Table of volumes per atom for crystals that contain germanium

Here are 12 crystals that contain germanium with their volumes per atom. The values come from rev-vdW-DF2 calculations run in Quantum ESPRESSO. No calculation is behind the mean atomic mass. It is read off the formula.

| crystal | structure | mean atomic mass (u) | volume per atom (Å³) |
|---|---|---|---|
| Ge2SbPTe5 | P3m1 | 104.0 | 28.07 |
| GeP | P-3m1 | 51.8 | 20.40 |
| Ge2SbAsS5 | P3m1 | 55.8 | 21.28 |
| Ge7SnSe8 | Cm | 78.7 | 24.06 |
| GeBiTe3 | P-31m | 132.9 | 33.99 |
| Mg3GeO4 | Cm | 26.2 | 10.93 |
| GeTeSe | P-3m1 | 93.1 | 24.86 |
| Ge8Se7S | Pm | 72.9 | 23.23 |
| SiGeBi2Te6 | P31m | 128.4 | 33.83 |
| GePb6C5 | P3m1 | 114.7 | 20.78 |
| Si3GeC4 | Pmm2 | 25.6 | 11.36 |
| GeSnSeS | P2_1/m | 75.6 | 24.19 |

Of all the crystals here, Mg3GeO4 has the smallest volume per atom, 10.93 Å³, and GeBiTe3 the largest, 33.99 Å³. Volume per atom and mean atomic mass tend to move together here. The crystals with a larger volume per atom mostly show a higher mean atomic mass. GeSnSeS and GePb6C5 go against this. GeSnSeS has the larger volume per atom of the two (24.19 Å³ against 20.78 Å³), yet its mean atomic mass is lower: 75.6 u against 114.7 u.